## Calculated density of states near the Fermi level, Fermi velocity, maximum zone-centre phonon frequency without LO shift and minimum optical phonon frequency: crystals that contain lithium

In CP2K 2026.2, we ran PBE+D3 calculations on 7 crystals that contain lithium. The table holds the resulting density of states near the Fermi level, Fermi velocity, maximum zone-centre phonon frequency without LO shift and minimum optical phonon frequency.

```json
[
  {"crystal": "BaLi2 (P6/mmm)", "DOS within 0.2 eV of the Fermi level (states/eV per atom)": 0.70, "mean Fermi velocity (×10⁵ m/s)": 4.7, "max. phonon at Γ, no LO shift (cm⁻¹)": 266, "min. optical phonon at Γ (cm⁻¹)": 154.15},
  {"crystal": "Li3Cd (Fm-3m)", "DOS within 0.2 eV of the Fermi level (states/eV per atom)": 0.43, "mean Fermi velocity (×10⁵ m/s)": 8.1, "max. phonon at Γ, no LO shift (cm⁻¹)": 365, "min. optical phonon at Γ (cm⁻¹)": 182.90},
  {"crystal": "Li3Ga (Fm-3m)", "DOS within 0.2 eV of the Fermi level (states/eV per atom)": 0.38, "mean Fermi velocity (×10⁵ m/s)": 8.4, "max. phonon at Γ, no LO shift (cm⁻¹)": 404, "min. optical phonon at Γ (cm⁻¹)": 210.17},
  {"crystal": "Li3Ag (Fm-3m)", "DOS within 0.2 eV of the Fermi level (states/eV per atom)": 0.36, "mean Fermi velocity (×10⁵ m/s)": 7.8, "max. phonon at Γ, no LO shift (cm⁻¹)": 387, "min. optical phonon at Γ (cm⁻¹)": 187.14},
  {"crystal": "Li3Au (Fm-3m)", "DOS within 0.2 eV of the Fermi level (states/eV per atom)": 0.30, "mean Fermi velocity (×10⁵ m/s)": 7.7, "max. phonon at Γ, no LO shift (cm⁻¹)": 416, "min. optical phonon at Γ (cm⁻¹)": 204.38},
  {"crystal": "LiGaAg2 (Heusler)", "DOS within 0.2 eV of the Fermi level (states/eV per atom)": 0.27, "mean Fermi velocity (×10⁵ m/s)": 12.3, "max. phonon at Γ, no LO shift (cm⁻¹)": 351, "min. optical phonon at Γ (cm⁻¹)": 101.21},
  {"crystal": "LiAlAg2 (Heusler)", "DOS within 0.2 eV of the Fermi level (states/eV per atom)": 0.26, "mean Fermi velocity (×10⁵ m/s)": 12.5, "max. phonon at Γ, no LO shift (cm⁻¹)": 366, "min. optical phonon at Γ (cm⁻¹)": 107.00}
]
```

With 0.70 states/eV per atom, the density of states near the Fermi level of BaLi2 is the highest in this table. The density of states near the Fermi level of LiAlAg2, 0.26 states/eV per atom, is the lowest. The density of states near the Fermi level and the Fermi velocity tend to move in opposite directions in this table, although not every pair of crystals follows the pattern. One exception is Li3Cd, whose density of states near the Fermi level of 0.43 states/eV per atom is higher than the 0.30 states/eV per atom of Li3Au, whilst its Fermi velocity, 8.1 ×10⁵ m/s, is higher than 7.7 ×10⁵ m/s. If you split the table into the 3 crystals that contain silver and the rest, the mean density of states near the Fermi level is 0.30 states/eV per atom for the first group and 0.45 states/eV per atom for the second.